The table lists the heat capacity at 300 K and product of resistivity and mean free path of 13 crystals of two elements, calculated with PBEsol in Quantum ESPRESSO 7.5.

\begin{tabular}{lrrr}
\hline
crystal & structure & isobaric heat capacity at 300 K (J/(K·mol of atoms)) & resistivity × mean free path (×10⁻¹⁶ Ω m²) \\
\hline
YAu & CsCl type & 25.6 & 11.739 \\
LaTe & rock salt & 25.3 & 13.556 \\
NiTe & NiAs type & 25.2 & 8.178 \\
YCu & CsCl type & 25.1 & 11.091 \\
CuIr & WC type & 25.0 & 6.218 \\
TiRh3 & Cu3Au type & 24.4 & 6.950 \\
SrSi & Cmcm & 24.0 & 34.225 \\
NbW2 & I4/mmm & 23.8 & 9.174 \\
AlRu & CsCl type & 22.9 & 5.539 \\
AlIr & CsCl type & 22.7 & 22.517 \\
HfN & rock salt & 20.0 & 6.452 \\
BeNi & CsCl type & 19.9 & 6.727 \\
RuO2 & rutile & 18.4 & 11.756 \\
\hline
\end{tabular}

SrSi has the largest product of resistivity and mean free path, 34.225 ×10⁻¹⁶ Ω m², and AlRu the smallest, 5.539 ×10⁻¹⁶ Ω m². Sorting by product of resistivity and mean free path leaves the heat capacity at 300 K without any clear pattern. YAu and RuO2 have nearly the same product of resistivity and mean free path, 11.739 ×10⁻¹⁶ Ω m² and 11.756 ×10⁻¹⁶ Ω m², but clearly different heat capacities at 300 K, 25.6 J/(K·mol of atoms) and 18.4 J/(K·mol of atoms).